## Maximum atomic spin moment and maximum gap near the Fermi level of point defects in crystals that contain oxygen from calculation

Calculations with r2SCAN in GPAW supplied the maximum atomic spin moment and maximum gap near the Fermi level shown here for 10 point defects in crystals that contain oxygen. Structures used here were relaxed beforehand with PBEsol.

| crystal | crystal structure | defect | max. spin moment of an atom (μB) | max. gap near the Fermi level (eV) |
|---|---|---|---|---|
| ZnIn4CdO8 | F-43m | 12.5% N | 0.254 | 0.7 |
| V2NiTe2O10 | P-1 | O vacancy (next to 1 Ni and 2 Te), cell of 29 atoms | 1.644 | 0.8 |
| NaCoO2 | R-3m | Co vacancy, cell of 27 atoms | 0.352 | 0.9 |
| PbTiO3 | P4mm | 25% Ga | 0.328 | 0.9 |
| TiO2 | Pnma | 12.5% N | 0.297 | 0.9 |
| LiAuO2 | C2/c | 25% Co | 1.734 | 1.3 |
| HfSO | P2_13 | As-doped, cell of 24 atoms | 0.263 | 1.8 |
| BaSrNiWO6 | F-43m | La-doped, cell of 40 atoms | 1.628 | 2.0 |
| CaH12Br2O6 | P321 | Br interstitial, cell of 43 atoms | 0.374 | 3.3 |
| NbPO5 | P4/nmm | Hf-doped, cell of 28 atoms | 0.267 | 3.4 |

At 3.4 eV, the maximum gap near the Fermi level of Hf-doped NbPO5 is the largest listed. ZnIn4CdO8 with 12.5% N sits at the other end with 0.7 eV. Here, maximum gap near the Fermi level and maximum atomic spin moment show no consistent connection.